Each row of the table below is one of 17 crystals that contain scandium. The columns give the Young's modulus, elastic constant C44 and minimum direct gap, which we calculated with PBEsol in the unnamed plane-wave code.

```
crystal	structure	Young's modulus (GPa)	C44 (GPa)	minimum direct gap (eV)
ScAl3O6	R-3	287.97	82.5	5.246
ScGaO3	R3	205.67	56.3	4.045
ScAl2InO6	R3	257.01	97.0	3.529
ScAlIn2O6	P-6m2	189.40	80.9	2.449
ScAlO3	cubic perovskite	341.28	129.8	2.272
ScNbS4	I-4	13.52	7.2	2.070
ScZnInO4	R3m	144.33	52.2	1.826
Sc2CuAgS4	I-4	27.11	9.7	1.576
ScGaCu2O4	P-3m1	139.43	24.4	1.542
YSc2Ga2N5	R-3m	235.43	80.1	1.514
Sc4GaN5	I4/m	348.68	161.2	1.326
Ba2ScTaO6	P4/mmm	249.19	89.6	1.217
ScPtSb	half-Heusler	152.53	67.3	0.873
LaSc2S4I	P4/mmm	40.03	6.0	0.688
LaSc2S4Cl	P4/mmm	44.23	7.3	0.681
LiScCo4Se8	F-43m	69.94	32.9	0.553
Sc2GaN3	P4/mmm	361.14	158.0	0.153
```

The elastic constant C44 and the Young's modulus tended to move together. Crystals whose elastic constant C44 was higher mostly had a Young's modulus that was higher. Not all crystals followed this. Compared with ScAl3O6, ScAl2InO6 had a higher elastic constant C44, 97.0 GPa against 82.5 GPa, and still a lower Young's modulus, 257.01 GPa against 287.97 GPa. Among the crystals, 4 contain sulfur. Their mean Young's modulus was 31.22 GPa, while the others had a mean Young's modulus of 229.38 GPa.